Here we turn to 6 crystals of space group P-3m1 that contain oxygen. Their minimum direct gaps, as listed in the table, come from calculations with r2SCAN+D3(BJ) performed in GPAW 26.7.0. Relaxation of the crystal structures had been carried out with PBE+D3(BJ) before the present calculations. As for the mean atomic mass, it follows from the formula alone and is not a product of the calculations.

```
crystal    minimum direct gap (eV)  mean atomic mass (u)
Mg3H4O5                        4.8                    13
GeO2                           3.7                    35
CaH2O2                         4.9                    15
Li2MgO2                        6.1                    14
MgH2O2                         5.3                    12
MgAl2SnO6                      0.4                    29
```

Broadly speaking, mean atomic mass and minimum direct gap move in opposite directions: the crystals whose mean atomic mass is higher mostly show a smaller minimum direct gap. Counter to this trend, the mean atomic mass of GeO2 (35 u) is higher than that of MgAl2SnO6 (29 u), and yet the minimum direct gap of GeO2 (3.7 eV) is larger than that of MgAl2SnO6 (0.4 eV).